Calculated change in volume per atom, distance to the site's neighbours and maximum gap near the Fermi level of point defects in crystals that contain zinc

Listed here are 11 point defects in crystals that contain zinc with their change in volume per atom, distance to the site's neighbours and maximum gap near the Fermi level, each obtained from a PBEsol calculation in the unnamed plane-wave code.

```json
[
  {"crystal": "Cu2ZnSnS4", "crystal structure": "I-4", "defect": "25% I", "change in volume (%)": 13.9, "mean distance to neighbours (Å)": 2.86, "max. gap near the Fermi level (eV)": 0.47},
  {"crystal": "ZnSiO3", "crystal structure": "R-3", "defect": "25% Sn", "change in volume (%)": 6.8, "mean distance to neighbours (Å)": 2.03, "max. gap near the Fermi level (eV)": 3.00},
  {"crystal": "ZnCd5Hg2Se8", "crystal structure": "Cm", "defect": "6.25% I", "change in volume (%)": 2.6, "mean distance to neighbours (Å)": 3.02, "max. gap near the Fermi level (eV)": 0.24},
  {"crystal": "ZnSnP2", "crystal structure": "I-42d", "defect": "10% In", "change in volume (%)": 2.1, "mean distance to neighbours (Å)": 2.54, "max. gap near the Fermi level (eV)": 0.68},
  {"crystal": "Zn3CdTe4", "crystal structure": "Pm", "defect": "16.7% Al", "change in volume (%)": 1.7, "mean distance to neighbours (Å)": 2.70, "max. gap near the Fermi level (eV)": 0.82},
  {"crystal": "ZnGeO3", "crystal structure": "R3c", "defect": "Cd-doped, cell of 40 atoms", "change in volume (%)": 1.3, "mean distance to neighbours (Å)": 2.10, "max. gap near the Fermi level (eV)": 1.55},
  {"crystal": "Zn2CdTe3", "crystal structure": "P6_3mc", "defect": "Al-doped, cell of 36 atoms", "change in volume (%)": 1.1, "mean distance to neighbours (Å)": 2.70, "max. gap near the Fermi level (eV)": 0.68},
  {"crystal": "Zn2GaCuS4", "crystal structure": "I-42m", "defect": "Ag-doped, cell of 32 atoms", "change in volume (%)": 0.9, "mean distance to neighbours (Å)": 2.44, "max. gap near the Fermi level (eV)": 1.23},
  {"crystal": "MgZn5O6", "crystal structure": "P3m1", "defect": "Al-doped, cell of 36 atoms", "change in volume (%)": 0.0, "mean distance to neighbours (Å)": 1.80, "max. gap near the Fermi level (eV)": 0.84},
  {"crystal": "Zn3CdSeS3", "crystal structure": "Cm", "defect": "16.7% P", "change in volume (%)": 0.0, "mean distance to neighbours (Å)": 2.41, "max. gap near the Fermi level (eV)": 0.68},
  {"crystal": "ZnH4SeN2", "crystal structure": "P2_1", "defect": "Cu-doped, cell of 32 atoms", "change in volume (%)": -1.5, "mean distance to neighbours (Å)": 2.05, "max. gap near the Fermi level (eV)": 1.99}
]
```

Ranked by distance to the site's neighbours, ZnCd5Hg2Se8 with 6.25% I stands at the top with 3.02 Å and Al-doped MgZn5O6 at the bottom with 1.80 Å. Looking across the table, maximum gap near the Fermi level tends to fall as distance to the site's neighbours rises, although the trend is not strict. Against this trend, Zn3CdTe4 with 16.7% Al has a larger distance to the site's neighbours than Zn3CdSeS3 with 16.7% P (2.70 Å and 2.41 Å), but its maximum gap near the Fermi level of 0.82 eV is larger than the 0.68 eV of Zn3CdSeS3 with 16.7% P. Another exception concerns Cd-doped ZnGeO3 and Al-doped MgZn5O6. With 2.10 Å against 1.80 Å, Cd-doped ZnGeO3 has the larger distance to the site's neighbours of the two, but its maximum gap near the Fermi level (1.55 eV) is larger than that of Al-doped MgZn5O6 (0.84 eV). On average, the distance to the site's neighbours comes to 1.98 Å for the 3 crystals that contain oxygen, against 2.59 Å for the rest.